For 17 crystals that contain germanium, the table gives the effective hole mass, band gap and formation energy. These values come from calculations with PBE, carried out in SIESTA 5.4.2. The mean atomic mass is not a calculated result. It follows directly from the formula.

```
crystal,structure,hole mass (mₑ),band gap (eV),mean atomic mass (u),formation energy (eV/atom)
Ta2GeSnO8,I-4,0.93,0.539,56.77,-2.18
Si7Ge5,Cm,0.14,0.571,46.65,0.02
Ge4SnTe4S,R3m,0.22,0.621,95.17,-0.18
Ba2GeTe3,P-3m1,1.89,0.626,121.68,-1.24
Ti2Pt2SiGe,R3m,0.71,0.863,97.77,-0.88
Si2GeSn3Se12,P1,1.65,0.922,79.59,-0.25
ZrTi2GeO8,Imm2,1.98,1.317,32.30,-2.74
HfSi4GeN8,R3m,0.61,1.342,33.97,-0.88
Si2GeSn3S12,P1,2.04,1.485,48.31,-0.35
Zn4SiGe2SnN8,P1,0.50,1.585,41.60,-0.37
Si5GeC6,P3m1,0.60,1.684,23.76,-0.12
Si4GeC5,R3m,0.59,1.996,24.50,-0.09
HfAl2GeO6,P4/mmm,2.12,2.016,40.11,-2.38
Si4GeSnN8,R3m,1.23,2.111,29.70,-0.58
Lu2Ge2O7,Fd-3m,1.84,2.586,55.20,-2.63
Mg2SiGeN4,P2_1,1.60,3.325,25.67,-0.96
SiGeC2O8,P1,4.34,4.050,21.06,-1.46
```

As a rule, though not a strict one, the crystals with a larger effective hole mass are those with a lower formation energy. Si2GeSn3S12 does not fit this tendency: its effective hole mass is larger than that of Ta2GeSnO8 (2.04 mₑ against 0.93 mₑ), yet its formation energy is higher (-0.35 eV/atom against -2.18 eV/atom). The mean effective hole mass is 2.24 mₑ for the 5 crystals that contain oxygen and 0.98 mₑ for all the others.